# Crystals of space group Cmcm and their calculated volumes per atom

For 6 crystals of space group Cmcm, the volumes per atom were obtained from PBE calculations in VASP and are collected in the following table. Unlike the other columns, the mean atomic mass is determined by the composition alone and was not calculated. It is generally found that PBE gives volumes slightly above the measured values and, correspondingly, densities slightly below them.

| crystal | mean atomic mass (u) | volume per atom (Å³) |
|---|---|---|
| BaY | 113.12 | 43.3 |
| P2Te | 63.18 | 20.6 |
| SnBi2O5 | 77.08 | 17.4 |
| Zn | 65.38 | 15.4 |
| AlH | 13.99 | 10.1 |
| BN | 12.41 | 7.4 |

The volume per atom ranges from 7.4 Å³ for BN to 43.3 Å³ for BaY. On the whole, crystals with a higher mean atomic mass are found to have a larger volume per atom. A deviation is observed for SnBi2O5 compared with P2Te. Its mean atomic mass is higher (77.08 u against 63.18 u), but its volume per atom (17.4 Å³) is smaller than that of P2Te (20.6 Å³).